Densities of states near the Fermi level of crystals that contain germanium

This table gives densities of states near the Fermi level for 13 crystals that contain germanium. They were computed in VASP at the LAK level. Geometries were taken from a prior relaxation with r2SCAN. Mean atomic masses come from the formulas, not from the calculations.

| crystal | DOS within 0.2 eV of the Fermi level (states/eV per atom) | mean atomic mass (u) |
|---|---|---|
| Ge3Sn (P2_1/m) | 0.05 | 84 |
| Ti3Co3SiGe2 (P-6) | 0.67 | 55 |
| Pd2SiGe (P2_1) | 0.27 | 78 |
| LaPd2Ge2 (I4/mmm) | 0.49 | 99 |
| In2GeS4 (I-4m2) | 0.10 | 62 |
| NiRuGe2 (Pmc2_1) | 0.23 | 76 |
| ZnGa2GeO6 (P-6m2) | 0.06 | 37 |
| PdGe (Pnma) | 0.23 | 90 |
| W2Ge (P-31m) | 0.43 | 147 |
| ScGe2BiO6 (Amm2) | 0.40 | 50 |
| Pt6Si2Ge (P-6) | 0.19 | 144 |
| Si3Ge4Pb (R3m) | 0.10 | 73 |
| Ti4Si3Ge (Fmmm) | 0.55 | 44 |

The highest density of states near the Fermi level in the table belongs to Ti3Co3SiGe2, at 0.67 states/eV per atom, and the lowest to Ge3Sn, at 0.05 states/eV per atom. Sorting the crystals by density of states near the Fermi level reveals no clear pattern in the mean atomic mass.